**Crystals of two elements: elastic constant C44 and volume per atom**

For 10 crystals of two elements, the table gives the elastic constant C44 and volume per atom as calculated with PET-MAD-S 1.6 using UPET.

```
crystal     structure  C44 (GPa)  volume per atom (Å³)
TaRu3      Cu3Au type     145.71                14.573
BAs       zinc blende     142.65                13.691
Al6Ru             R-3      95.94                14.573
Ta3Pd2         I4/mmm      94.21                16.729
GeO2            Fd-3m      55.50                20.620
ZnSe      zinc blende      40.20                22.728
Zn2Ge    antifluorite      31.68                17.767
AuSn3      Cu3Au type      17.79                23.922
Al2Te3           R-3c      16.25                27.229
LiAs           P4/mmm       4.89                16.075
```

The elastic constant C44 ranges from 4.89 GPa for LiAs to 145.71 GPa for TaRu3. Crystals with a larger volume per atom tend to have a lower elastic constant C44, though not in every case. ZnSe has a larger volume per atom than LiAs (22.728 Å³ against 16.075 Å³). Its elastic constant C44, at 40.20 GPa, is nevertheless higher than the 4.89 GPa of LiAs.